The table lists the formation energy and elastic constant C33 of 15 crystals that contain tellurium, calculated with rev-vdW-DF2 in VASP 6.6.1.

| crystal | formation energy (eV/atom) | C33 (GPa) |
|---|---|---|
| As2Te2Se (R-3m) | −0.07 | 40 |
| FeCoTe2 (P-4m2) | −0.05 | 45 |
| GaInTe2 (P-6m2) | −0.29 | 31 |
| MoTeSe (P-6m2) | −0.44 | 49 |
| WTe2 (P6_3/mmc) | −0.05 | 47 |
| KNaAl2Te4 (I422) | −0.74 | 70 |
| InSiTe3 (P-31m) | −0.19 | 30 |
| NbTeSe (P6_3mc) | −0.64 | 56 |
| BiSbTe3 (R3m) | −0.18 | 42 |
| WMoTe4 (P-6m2) | −0.15 | 47 |
| Ga2TeSe (P6_3mc) | −0.42 | 33 |
| In2TeSe (P3m1) | −0.37 | 30 |
| ScSiTe3 (P-31m) | −0.67 | 30 |
| P2Te2Se (R-3m) | 0.09 | 43 |
| Ga2TeSe (P3m1) | −0.42 | 30 |

The mean elastic constant C33 is 30 GPa among the 3 crystals that contain indium and 44 GPa among the others. Knowing the formation energy of a crystal in this table says little about its elastic constant C33.